Phosphorus vacancies, computed outward shift of the neighbours and maximum shift of a host atom

The table lists outward shift of the neighbours and maximum shift of a host atom for 11 phosphorus vacancies, calculated with PBE in the unnamed plane-wave code.

```
crystal	crystal structure	defect	mean outward shift of neighbours (Å)	max. shift of a host atom (Å)
NbP	I4_1md	P vacancy, cell of 35 atoms	0.011	0.05
Nb4AsP3	C2	P vacancy (site 1 of 2), cell of 31 atoms	0.021	0.05
Ta2AsP	Imm2	P vacancy, cell of 35 atoms	0.011	0.06
WP	Pnma	P vacancy, cell of 31 atoms	-0.035	0.10
Al4GaP5	Imm2	P vacancy (next to 3 Al and 1 Ga), cell of 29 atoms	-0.200	0.32
SnPN3	Amm2	P vacancy, cell of 29 atoms	0.185	0.40
Ga4As3P	R3m	P vacancy, −0.5% biaxial strain in the (0001) plane, cell of 31 atoms	-0.088	0.46
Ga2In2AsP3	Cmm2	P vacancy (site 2 of 2), cell of 31 atoms	-0.116	0.49
AlIn5SbAs3P2	P1	P vacancy (next to 4 In), cell of 35 atoms	-0.248	0.66
MgCdPI	P3m1	P vacancy, −1% biaxial strain in the (0001) plane, cell of 35 atoms	-0.244	0.88
FePTe3	–	P vacancy, sheet, cell of 29 atoms	-1.048	1.05
```

Crystals with a larger maximum shift of a host atom mostly have a smaller outward shift of the neighbours. The P vacancy in SnPN3 and the P vacancy in NbP break the pattern. Maximum shift of a host atom: 0.40 Å for the P vacancy in SnPN3, 0.05 Å for the P vacancy in NbP. Outward shift of the neighbours: 0.185 Å for the P vacancy in SnPN3, 0.011 Å for the P vacancy in NbP, so the outward shift of the neighbours of the P vacancy in SnPN3 is larger. At the top of the outward shift of the neighbours range is the P vacancy in SnPN3 with 0.185 Å. At the bottom is the P vacancy in FePTe3 with −1.048 Å.